We consider 8 films with (110) faces that contain lead. Their surface energy, density of states near the Fermi level and work function were calculated at the PBE level with VASP 6.6.1 and are listed in the table.

```
crystal,crystal structure,film,surface energy (J/m²),DOS within 0.2 eV of the Fermi level (states/eV per atom),work function (eV)
Au2PbP2(110),Cmcm,6.4 Å,0.35,0.377,4.580
GePb(110),zinc blende,6.8 Å,0.45,0.429,4.553
AgPb(110),CsCl type,15.5 Å,0.40,0.465,3.973
ZnPb(110),CsCl type,15.5 Å,0.32,0.498,3.965
MgPb(110),P4/mmm,7.8 Å,0.42,0.588,3.861
LiPb(110),CsCl type,5.0 Å,0.43,0.645,3.455
PtRhPb4(110),Cmme,10.1 Å,0.49,0.705,3.971
CdRh2Pb3(110),Fmm2,10.0 Å,0.73,0.708,4.025
```

Among these crystals, CdRh2Pb3(110) has the highest density of states near the Fermi level, 0.708 states/eV per atom, and Au2PbP2(110) the lowest, 0.377 states/eV per atom. Crystals with a higher density of states near the Fermi level tend to have a higher surface energy as well, although the trend is not strict.

ZnPb(110) runs against this trend. Its density of states near the Fermi level is higher than that of GePb(110) (0.498 states/eV per atom against 0.429 states/eV per atom), yet its surface energy is lower (0.32 J/m² against 0.45 J/m²). PtRhPb4(110) and CdRh2Pb3(110) have nearly the same density of states near the Fermi level, 0.705 states/eV per atom and 0.708 states/eV per atom, but clearly different surface energies, 0.49 J/m² and 0.73 J/m².